The table lists the lattice parameter b, density and mean nearest-neighbour distance of 9 crystals of space group Amm2 that contain antimony, calculated with PET-OMat-S+D3(BJ) in UPET. The mean atomic mass followed from the formula and was not part of the calculated results.

```
crystal       b (Å)  density (g/cm³)  mean atomic mass (u)  mean nearest-neighbour distance (Å)
B5SbN6         8.08              3.5                    22                                 1.52
Al4SbP3        7.96              3.0                    40                                 2.40
AlIn3Sb2P2     8.60              4.9                    85                                 2.56
Al3InSb4       8.84              4.6                    85                                 2.68
In4SbAsP2      8.64              5.2                    90                                 2.61
Ga2In6SbAs7    8.58              5.5                    92                                 2.57
In4SbAs2P      8.72              5.4                    95                                 2.63
AlGaIn2Sb3As   8.82              5.3                    96                                 2.62
In4Sb3As       9.11              5.6                   112                                 2.75
```

The largest lattice parameter b was found for In4Sb3As, at 9.11 Å. The smallest lattice parameter b belonged to Al4SbP3, at 7.96 Å. A larger mean nearest-neighbour distance generally went together with a larger lattice parameter b.

Al4SbP3 was an exception when compared with B5SbN6. Its mean nearest-neighbour distance was larger, 2.40 Å against 1.52 Å, and yet its lattice parameter b was smaller, 7.96 Å against 8.08 Å. The mean lattice parameter b was 8.77 Å for the 5 crystals that contain arsenic, and 8.37 Å for the rest.